Data on effective electron masses for crystals that contain germanium

Listed below are 6 crystals that contain germanium with their effective electron masses, as obtained from RPBE+D3 calculations in VASP. Lattice parameters and atomic positions come from an earlier relaxation with PBEsol. The mean atomic mass follows directly from the formula of each crystal and is not a result of the calculations.

| crystal | structure | mean atomic mass (u) | electron mass (mₑ) |
|---|---|---|---|
| Mg4Si2GeSnN8 | P1 | 29 | 0.301 |
| Sr4Ca4GeSn3 | Pm | 78 | 0.213 |
| Sr2Ca2GeSn | Pmn2_1 | 74 | 0.211 |
| Si3Ge3N8 | C2 | 30 | 0.365 |
| Mg2SiGeN4 | Pc | 26 | 0.305 |
| Sr4Ca4Ge3Sn | Pm | 71 | 0.213 |

A larger effective electron mass mostly goes with a lower mean atomic mass in this set. Against the trend, Sr4Ca4GeSn3, although its effective electron mass (0.213 mₑ) is larger than that of Sr2Ca2GeSn (0.211 mₑ), has a mean atomic mass of 78 u, which is higher than the 74 u of Sr2Ca2GeSn. Across the table, the effective electron mass ranges from 0.211 mₑ for Sr2Ca2GeSn to 0.365 mₑ for Si3Ge3N8. Averaged over the 3 crystals that contain calcium, the effective electron mass is 0.212 mₑ. Over the others it is 0.324 mₑ.